Values of density of states near the Fermi level and maximum atomic spin moment for 6 single layers are given below. They were computed with SIESTA 5.4.2 using PBEsol. Before the property calculations, each structure was relaxed with PBE.

| crystal | DOS within 0.2 eV of the Fermi level (states/eV per atom) | max. spin moment of an atom (μB) |
|---|---|---|
| ReW2SeS5 | 0.494 | 0.29 |
| MnAlGaTe4 | 0.285 | 4.39 |
| CrMoGe2Te6 | 0.288 | 3.23 |
| MnAlGaSe4 | 0.240 | 4.34 |
| Ta2V2Te4Se3S | 0.540 | 1.31 |
| MnAlGaS4 | 0.243 | 4.20 |

The largest value of density of states near the Fermi level belongs to Ta2V2Te4Se3S (0.540 states/eV per atom), the smallest to MnAlGaSe4 (0.240 states/eV per atom). Crystals with a larger maximum atomic spin moment tend to have a lower density of states near the Fermi level. One exception: maximum atomic spin moment is 4.39 μB for MnAlGaTe4 and 4.34 μB for MnAlGaSe4, while density of states near the Fermi level is 0.285 states/eV per atom for MnAlGaTe4 and 0.240 states/eV per atom for MnAlGaSe4, so the density of states near the Fermi level of MnAlGaTe4 is higher despite its larger maximum atomic spin moment. The 3 crystals that contain gallium have a mean density of states near the Fermi level of 0.256 states/eV per atom. For the others, the mean is 0.441 states/eV per atom.